Mean nearest-neighbour distance and ionisation energy for films with (001) faces

The table lists the mean nearest-neighbour distance and ionisation energy of 9 films with (001) faces, calculated with PBE in the unnamed code.

| crystal | crystal structure | film | mean nearest-neighbour distance (Å) | ionisation energy (eV) |
|---|---|---|---|---|
| YSc2N3(001) | Cmcm | 7.0 Å | 2.216 | 3.317 |
| RbBiO2(001) | C2/c | 7.6 Å | 2.288 | 4.359 |
| KSbSe2(001) | P2/c | 6.3 Å | 2.743 | 4.862 |
| MnMoO4(001) | P2/c | 9.9 Å | 1.840 | 5.626 |
| PbSeO3(001) | P2_1/m | 12.8 Å | 1.886 | 5.864 |
| HfTiO4(001) | P2/c | 10.2 Å | 1.901 | 6.772 |
| SiO2(001) | P4_2/mnm | 8.1 Å | 1.703 | 6.808 |
| GeO2(001) | rutile | 8.7 Å | 1.838 | 7.033 |
| HfGeO4(001) | I4_1/a | 10.6 Å | 1.850 | 7.506 |

Crystals with a larger mean nearest-neighbour distance mostly have a lower ionisation energy. This does not hold for KSbSe2(001) and YSc2N3(001). The mean nearest-neighbour distance of KSbSe2(001), 2.743 Å, exceeds the 2.216 Å of YSc2N3(001), but the ionisation energy of KSbSe2(001) is higher: 4.862 eV against 3.317 eV. Though MnMoO4(001) and HfGeO4(001) differ little in mean nearest-neighbour distance (1.840 Å against 1.850 Å), their ionisation energies differ clearly (5.626 eV against 7.506 eV).